The table below lists the maximum gap near the Fermi level and maximum atomic spin moment of 7 point defects in crystals that contain zirconium, which I calculated with RPBE in SIESTA. I should add that the structures themselves were relaxed earlier with PBE, not with the method used for these values.

```
crystal    crystal structure                                                                 defect  max. gap near the Fermi level (eV)  max. spin moment of an atom (μB)
ZrTiO4                 I-4m2  Zr vacancy, +1.6% biaxial strain in the (001) plane, cell of 29 atoms                                 2.1                              1.27
ZrHfSi2O8              I-4m2                                             Bi-doped, cell of 36 atoms                                 2.7                              0.29
ZrHfO4                 P-4m2                                             Cu-doped, cell of 24 atoms                                 3.3                              0.91
Ba2ZrSnO6              Fm-3m                                              N-doped, cell of 40 atoms                                 2.8                              0.75
ZrO2                    Ccce                       12.5% N, −3.6% biaxial strain in the (110) plane                                 2.3                              0.61
Ba2ZrHfO6             P4/mmm                                              P-doped, cell of 30 atoms                                 1.7                              0.67
Ba2ZrTiO6               P4mm                                              N-doped, cell of 40 atoms                                 1.9                              0.70
```

Of the crystals in the table, Cu-doped ZrHfO4 has the largest maximum gap near the Fermi level (3.3 eV) and P-doped Ba2ZrHfO6 the smallest (1.7 eV). Here maximum gap near the Fermi level and maximum atomic spin moment do not follow each other in any obvious way.